## Table of sheets that contain sulfur with band gap and layer spacing

Below are 9 sheets that contain sulfur. Their band gap and layer spacing were calculated with PBE+D3(BJ). The program was VASP 6.6.1.

```
crystal	form	band gap (eV)	layer spacing (Å)
GaS	parallel, S over S	2.25	8.30
GaInS2	turned 180°, S over In	1.47	7.98
WMoTe3S	2 layers	0.74	6.78
SnS2	turned 180°, S over S	1.46	6.62
WMoTeS3	2 layers	0.65	6.42
Hf2TeSeS2	2 layers	0.00	6.18
ZrSnSe2S2	2 layers	0.00	5.94
TiS2	turned 180°, S over Ti	0.00	5.72
PtSeS	parallel, Se over Pt	0.79	5.47
```

Take the 3 crystals that contain selenium. Their band gaps average 0.26 eV. The remaining crystals average 1.09 eV. The layer spacing and the band gap tend to rise together. There may be exceptions. Not every pair follows the trend. For Hf2TeSeS2, the layer spacing is 6.18 Å and the band gap is 0.00 eV. For PtSeS, they are 5.47 Å and 0.79 eV. So Hf2TeSeS2 has the larger layer spacing but the smaller band gap.